## Electron affinity, ionisation energy and minimum direct gap of films with (110) faces, calculated values

I calculated the electron affinity, ionisation energy and minimum direct gap of 9 films with (110) faces with PBE in CP2K. The results are in the table. The geometries come from a prior relaxation with PBEsol.

```
crystal       crystal structure                   film  electron affinity (eV)  ionisation energy (eV)  minimum direct gap (eV)
SnSeS(110)                    –  8 Å, S at the surface                    5.23                     5.9                     0.70
HfSnS4(110)                Imma                 10.3 Å                    5.08                     6.2                     1.15
GeSe2(110)                I-42d                 14.3 Å                    4.55                     5.9                     1.36
CdTe(110)           zinc blende                 13.8 Å                    3.76                     5.2                     1.42
GaAlP2(110)               I-42d                  7.7 Å                    4.27                     5.6                     1.71
GaAgTe2(110)              I-42d                  4.4 Å                    3.40                     5.2                     1.85
SiGe(110)           zinc blende        3.9 Å, H-capped                    2.79                     5.1                     2.28
Mg3ZnO4(110)             P4/mmm                  8.5 Å                    2.45                     4.9                     2.82
NaSi2N3(110)             Cmc2_1                  9.5 Å                    1.30                     4.5                     3.36
```

- In most cases, the crystal with the larger minimum direct gap has the smaller electron affinity.
- Compare GaAlP2(110) with CdTe(110): minimum direct gap 1.71 eV against 1.42 eV, electron affinity 4.27 eV against 3.76 eV. The minimum direct gap of GaAlP2(110) is larger, and still its electron affinity is larger.
- The electron affinity is largest for SnSeS(110) (5.23 eV) and smallest for NaSi2N3(110) (1.30 eV).